The table lists 11 crystals that contain strontium with their formation energy, volume per atom, density and band gap. All values were calculated with PBE in SIESTA.

| crystal | structure | formation energy (eV/atom) | volume per atom (Å³) | density (g/cm³) | band gap (eV) |
|---|---|---|---|---|---|
| Sr2TaAlO6 | P4/mmm | -3.2176 | 12.351 | 6.442 | 1.009 |
| BaSrTi2O6 | Pm | -3.3476 | 12.779 | 5.415 | 2.081 |
| Sr2HfGeO6 | Fm-3m | -2.8735 | 12.793 | 6.780 | 3.911 |
| Sr3Zr2HfO9 | P4/mmm | -3.3759 | 14.499 | 5.862 | 3.276 |
| SrCaF4 | R-3m | -4.0606 | 15.207 | 3.707 | 6.832 |
| Sr4PtO6 | R-3c | -2.4064 | 15.351 | 6.309 | 2.083 |
| SrCaW2S6 | P4/mmm | -0.9394 | 21.524 | 5.306 | 0.000 |
| SrCaRe2Bi4 | P4mm | 0.1272 | 27.360 | 10.136 | 0.000 |
| Sr3Zr2Te3S4 | I4mm | -1.5205 | 31.170 | 4.246 | 0.000 |
| SrMg2 | I4/mmm | -0.0533 | 31.751 | 2.375 | 0.000 |
| SrBi | Cmcm | -0.8016 | 37.891 | 6.499 | 0.000 |

SrCaRe2Bi4 has the highest formation energy in the table, at 0.1272 eV/atom. SrCaF4 has the lowest formation energy, at -4.0606 eV/atom. Crystals with a larger band gap tend to have a lower formation energy. The rule is not strict. Sr2HfGeO6 and BaSrTi2O6 break the pattern. With 3.911 eV against 2.081 eV, Sr2HfGeO6 has the larger band gap. Its formation energy of -2.8735 eV/atom is higher than the -3.3476 eV/atom of BaSrTi2O6. Likewise, compare Sr4PtO6 with Sr2TaAlO6. With 2.083 eV, Sr4PtO6 has the larger band gap, while Sr2TaAlO6 has 1.009 eV. Still, the formation energy of Sr4PtO6 is higher: -2.4064 eV/atom, whereas Sr2TaAlO6 has -3.2176 eV/atom. Take the averages. The 5 crystals that contain oxygen come to -3.0442 eV/atom in formation energy, and the rest to -1.2080 eV/atom.